## Crystals of space group Pmm2 compared by formation energy and minimum direct gap

None of the numbers in this table were measured. They are the formation energy and minimum direct gap of 9 crystals of space group Pmm2, computed with r2SCAN in GPAW. The mean atomic mass was not computed in the calculations but derived from the formula.

| crystal | formation energy (eV/atom) | minimum direct gap (eV) | mean atomic mass (u) |
|---|---|---|---|
| ZrTiPb2O6 | -2.6151 | 2.699 | 65 |
| ZrTiSn2O6 | -2.5211 | 1.804 | 47 |
| Si11Ge | 0.0066 | 0.882 | 32 |
| Cd3HgSe2S2 | -0.6504 | 0.741 | 95 |
| Ba3HfTi2O9 | -3.4526 | 2.937 | 55 |
| Zn4Te2SeS | -0.7054 | 1.448 | 78 |
| YSc3Al2N6 | -1.7175 | 0.908 | 30 |
| ZrTiGe2O6 | -2.3522 | 2.474 | 38 |
| Ba2ZrTiO6 | -3.4776 | 3.178 | 51 |

On the whole, the formation energy and the minimum direct gap move in opposite directions: where the formation energy is higher, the minimum direct gap is usually smaller. One exception is Si11Ge. Its formation energy of 0.0066 eV/atom is higher than the -0.6504 eV/atom of Cd3HgSe2S2, but its minimum direct gap, at 0.882 eV, is larger than that of Cd3HgSe2S2, at 0.741 eV. In the series ZrTiGe2O6 2.474 eV, ZrTiSn2O6 1.804 eV, ZrTiPb2O6 2.699 eV, only one element changes, moving down a group of the periodic table, but the minimum direct gap does not rise or fall consistently. No crystal here exceeds Ba2ZrTiO6 in minimum direct gap, which reaches 3.178 eV, and none falls below Cd3HgSe2S2, at 0.741 eV. Of the crystals in the table, 5 contain oxygen. Their mean minimum direct gap is 2.618 eV, against 0.995 eV for the others.